Young's modulus, lattice parameter a and elastic constant C13 of crystals of space group P3m1 that contain sulfur

Listed below are Young's modulus, lattice parameter a and elastic constant C13 of 7 crystals of space group P3m1 that contain sulfur. All values were calculated with optB88-vdW using SIESTA 5.4.2.

| crystal | Young's modulus (GPa) | a (Å) | C13 (GPa) |
|---|---|---|---|
| ZnBeS2 | 98.1 | 3.640 | 37.70 |
| HfSeS | 65.1 | 3.708 | 11.48 |
| Zn6Te2Se3S | 61.9 | 4.114 | 40.02 |
| ZrSeS | 61.5 | 3.745 | 10.97 |
| Ga3InSe2S2 | 43.1 | 3.823 | 12.50 |
| Cd3HgSeS3 | 38.5 | 4.252 | 42.79 |
| CdHgS2 | 35.9 | 4.229 | 41.22 |

Of all entries, Cd3HgSeS3 has the largest lattice parameter a (4.252 Å) and ZnBeS2 the smallest (3.640 Å). As a rule, though not in every case, the crystals with a higher Young's modulus have a smaller lattice parameter a. The tendency fails for Zn6Te2Se3S and ZrSeS: Young's modulus 61.9 GPa against 61.5 GPa, lattice parameter a 4.114 Å against 3.745 Å. The crystal with the higher Young's modulus, Zn6Te2Se3S, has the larger lattice parameter a. Not all of these crystals are necessarily possible to make, which these calculations cannot show, and some exist only on paper.